# Crystals of three elements: elastic constant C44 and formation energy

The table holds the elastic constant C44 and formation energy of 13 crystals of three elements. All values are my own calculations with PET-OMat-S+D3(BJ), run in UPET.

```
crystal,structure,C44 (GPa),formation energy (eV/atom)
BiSbI6,R3,5.82,-0.732
Si3Ge3N8,P-6,74.84,-0.730
ZrSi5N8,I-4,114.83,-1.145
LuNiP,half-Heusler,66.44,-1.038
HfSiC2,P3m1,5.21,-0.138
ZrSn4S10,P-3m1,10.67,-0.772
VCoSi,half-Heusler,98.53,-0.558
Cd2PI,R3m,2.05,-0.265
ScGaCl6,R3,4.18,-1.881
Cs5Sr2Bi3,I4/mmm,7.06,-0.517
TiSn2S6,P-3m1,5.98,-0.804
Bi2TeSe,P3m1,28.16,-0.252
PbBi6Se10,R-3m,23.51,-0.415
```

The formation energy ranges from -1.881 eV/atom for ScGaCl6 to -0.138 eV/atom for HfSiC2. The formation energy and the elastic constant C44 appear unrelated here. BiSbI6 and Si3Ge3N8 are almost equal in formation energy, at -0.732 eV/atom and -0.730 eV/atom. Their elastic constants C44, 5.82 GPa and 74.84 GPa, are not.